## Data on crystals of two elements: effective electron mass, Young's modulus, volume per atom and bulk modulus

This table gives effective electron mass, Young's modulus, volume per atom and bulk modulus for 13 crystals of two elements. They were computed in the unnamed plane-wave code at the r2SCAN+D3(BJ) level.

| crystal | structure | electron mass (mₑ) | Young's modulus (GPa) | volume per atom (Å³) | bulk modulus (GPa) |
|---|---|---|---|---|---|
| SiSe2 | CdI2 type | 0.319 | 68.6 | 21.5 | 40.85 |
| MoS2 | P6_3/mmc | 0.630 | 100.6 | 17.9 | 59.74 |
| MgI2 | P4_2/nmc | 0.296 | 14.9 | 40.2 | 12.19 |
| HgI2 | P4_2/nmc | 0.214 | 14.3 | 40.9 | 13.76 |
| Bi2Te3 | R3m | 0.116 | 39.5 | 35.4 | 28.07 |
| ThSe3 | P2_1/m | 0.442 | 42.3 | 29.1 | 31.25 |
| WSe2 | P6_3/mmc | 0.493 | 94.8 | 20.5 | 53.49 |
| TeSe5 | C2 | 0.191 | 26.8 | 28.3 | 19.16 |
| ZnI2 | P4_2/nmc | 0.260 | 21.9 | 36.1 | 15.64 |
| ThS3 | P2_1/m | 0.786 | 47.3 | 25.6 | 34.86 |
| SiS2 | CdI2 type | 0.381 | 82.0 | 18.1 | 47.49 |
| AlN | wurtzite | 0.311 | 330.9 | 10.3 | 214.24 |
| PtS2 | CdI2 type | 0.303 | 88.4 | 18.5 | 50.87 |

The Young's modulus and the bulk modulus tend to rise together: a higher Young's modulus usually goes with a higher bulk modulus. MgI2 departs from this pattern relative to HgI2. Its Young's modulus is higher, 14.9 GPa against 14.3 GPa, while its bulk modulus is lower, 12.19 GPa against 13.76 GPa. AlN has the highest bulk modulus, 214.24 GPa, while MgI2 has the lowest, 12.19 GPa.